The volume per atom, density and minimum direct gap of crystals of three elements

The table below collects the volume per atom, density and minimum direct gap of 8 crystals of three elements, all of them calculated with r2SCAN in VASP 6.6.1.

| crystal | structure | volume per atom (Å³) | density (g/cm³) | minimum direct gap (eV) |
|---|---|---|---|---|
| NaLi2As | Heusler | 16.2 | 2.86 | 2.5 |
| KNaTe | Pnma | 33.9 | 3.10 | 2.7 |
| NaGeI3 | R3m | 45.5 | 3.48 | 1.2 |
| MgZn2O3 | I4/mmm | 9.6 | 5.85 | 3.4 |
| Mg2Bi2O7 | C2/m | 14.7 | 5.93 | 1.1 |
| MgTa2O6 | Cmmm | 11.5 | 7.74 | 3.0 |
| TaRhO4 | I4_1md | 11.3 | 8.55 | 1.3 |
| ZrHf2O6 | Immm | 10.8 | 9.34 | 4.1 |

The volume per atom broadly moves against the density, so that crystals whose density is higher tend to have a volume per atom that is smaller. Compare NaGeI3 and NaLi2As. Although the density of NaGeI3 is higher (3.48 g/cm³ against 2.86 g/cm³), its volume per atom (45.5 Å³) is larger than the 16.2 Å³ of NaLi2As.

That NaGeI3 is denser than NaLi2As despite its larger volume per atom follows from the heavier atoms of NaGeI3. Their mean mass is 95.3 u, compared with 27.9 u for NaLi2As, and because density equals mean atomic mass over volume per atom, this is the whole reason. Grouping the crystals shows a mean volume per atom of 11.6 Å³ for the 5 that contain oxygen, set against 31.9 Å³ for all the others. Among these crystals the volume per atom is largest for NaGeI3, at 45.5 Å³, and smallest for MgZn2O3, at 9.6 Å³.